## A table of formation energy, volume per atom and density for crystals of space group C2 that contain nitrogen

We used SIESTA 5.4.2 with LDA to calculate the formation energy, volume per atom and density of 8 crystals of space group C2 that contain nitrogen, and the table summarizes what came out. The mean atomic mass listed in the table is taken from the formula rather than from the calculations.

```
crystal      formation energy (eV/atom)  mean atomic mass (u)  volume per atom (Å³)  density (g/cm³)
YScN2                            -2.397                    40                 12.51             5.37
Ga2In8As8PN                      -0.197                    85                 24.89             5.68
SiGe3Sn2N8                       -0.478                    43                 11.90             5.93
AlIn3As2N2                       -0.400                    69                 19.01             6.00
ZrHfTi4N6                        -2.383                    45                  9.98             7.56
Ta3Nb3PN5                        -1.474                    77                 11.33            11.27
TaNbCN                           -1.081                    75                 10.78            11.54
TaNbN2                           -1.768                    75                 10.50            11.94
```

TaNbN2 stands out with the highest density, 11.94 g/cm³, whereas the lowest value, 5.37 g/cm³, is found for YScN2. On the whole, crystals with a larger volume per atom tend to have a lower density, although the trend is not without exceptions. TaNbCN and ZrHfTi4N6 go against this tendency: with a volume per atom of 10.78 Å³, TaNbCN exceeds ZrHfTi4N6 (9.98 Å³) in this respect, yet its density, 11.54 g/cm³, is higher than that of ZrHfTi4N6, 7.56 g/cm³. That TaNbCN is denser than ZrHfTi4N6 while having the larger volume per atom follows from the heavier atoms of TaNbCN, 75 u on average against 45 u, as density is mean atomic mass over volume per atom. Calculations with LDA usually give slightly smaller volumes than measured and therefore slightly higher densities.